**Elastic constant C11, volume per atom, elastic constant C44 and Poisson's ratio of crystals with the spinel structure that contain oxygen**

Here are 13 crystals with the spinel structure that contain oxygen. The columns show elastic constant C11, volume per atom, elastic constant C44 and Poisson's ratio. These are calculated values. The method is PET-OMat-S, and the program is UPET 0.3.1.

```
crystal  C11 (GPa)  volume per atom (Å³)  C44 (GPa)  Poisson's ratio
MnNi2O4      160.9                10.556         21            0.452
AlRu2O4      333.9                10.743         11            0.429
In2NiO4      145.1                13.241         66            0.408
SiSn2O4      168.1                14.258         19            0.404
Al2PdO4      194.8                10.720        128            0.374
Ga2FeO4      206.4                11.077        102            0.326
CdAl2O4      237.5                10.878        102            0.322
TiNi2O4      261.2                10.635         84            0.316
LiCo2O4      179.1                 9.273         69            0.303
Mn2SiO4      248.5                10.860         83            0.296
Mg2TiO4      227.1                10.848         82            0.292
ZnAl2O4      282.9                 9.768        138            0.266
MgAl2O4      265.5                 9.744        140            0.261
```

Among these crystals, MnNi2O4 has the highest Poisson's ratio. MgAl2O4 has the lowest one. The elastic constant C44 tends to go against the Poisson's ratio. Crystals whose Poisson's ratio is higher mostly have an elastic constant C44 that is lower. An exception is Al2PdO4 compared with Mg2TiO4. Its Poisson's ratio is higher: 0.374 versus 0.292. Its elastic constant C44 is higher: 128 GPa versus 82 GPa. Split the table into two groups. The 3 crystals that contain nickel have a mean Poisson's ratio of 0.392. The rest average 0.327.